## Films with (110) faces that contain nickel: surface energy and net spin moment per atom

This table gives surface energy and net spin moment per atom for 9 films with (110) faces that contain nickel. Calculations done in VASP at the PBEsol level.

```
crystal,crystal structure,film,surface energy (J/m²),net moment per atom (μB)
NiCu(110),C2/m,9.5 Å,2.4,0.16
CoNiCu(110),I4mm,5.2 Å,2.5,0.82
CoNiPd(110),I4mm,5.5 Å,2.3,0.99
MnNi2Sb(110),Heusler,8.4 Å,1.2,1.02
MnNiSb(110),half-Heusler,6.2 Å,1.4,1.32
FeNi2(110),Pmmm,6.0 Å,2.3,1.37
Co3Ni(110),P4/mmm,6.9 Å,2.9,1.48
FeNi(110),P4/mmm,10.5 Å,2.8,1.67
Fe2CoNi(110),P4/mmm,4.1 Å,2.2,2.04
```

In this table, net spin moment per atom does not track surface energy in any visible way. For net spin moment per atom, Fe2CoNi(110) is at the top with 2.04 μB and NiCu(110) at the bottom with 0.16 μB. Average net spin moment per atom: 1.69 μB over the 3 crystals that contain iron, 0.96 μB over all others.